Worked example with crystals that contain gallium: longitudinal speed of sound, volume per atom and band gap

In this example, the unnamed code and PBE+D3(BJ)-ATM were used to calculate the longitudinal speed of sound, volume per atom and band gap for 6 crystals that contain gallium, and the results are collected in the table below. Band gaps calculated with PBE+D3(BJ)-ATM are usually smaller than measured ones.

\begin{tabular}{lrrrr}
\hline
crystal & structure & longitudinal speed of sound (km/s) & volume per atom (Å³) & band gap (eV) \\
\hline
Sc3GaN4 & P4/mmm & 9.03 & 10.893 & 0.2 \\
AlGaIn2O6 & P-6m2 & 6.88 & 11.436 & 1.8 \\
AlGaIn2S6 & P-6m2 & 5.40 & 20.846 & 0.3 \\
AlGaIn2AsP3 & Cm & 5.25 & 23.460 & 1.0 \\
Ga2In2AsP3 & Cmm2 & 5.03 & 23.510 & 0.6 \\
AlGaIn2Se6 & P-6m2 & 4.02 & 24.581 & 0.0 \\
\hline
\end{tabular}

A quick scan shows that the longitudinal speed of sound ranges from 4.02 km/s for AlGaIn2Se6 up to 9.03 km/s for Sc3GaN4. For these crystals, ranking by volume per atom and ranking by longitudinal speed of sound give the same list read backwards, with no exceptions. Here is a series in which only one element moves down its group: AlGaIn2O6 6.88 km/s, AlGaIn2S6 5.40 km/s, AlGaIn2Se6 4.02 km/s. The longitudinal speed of sound drops with each step.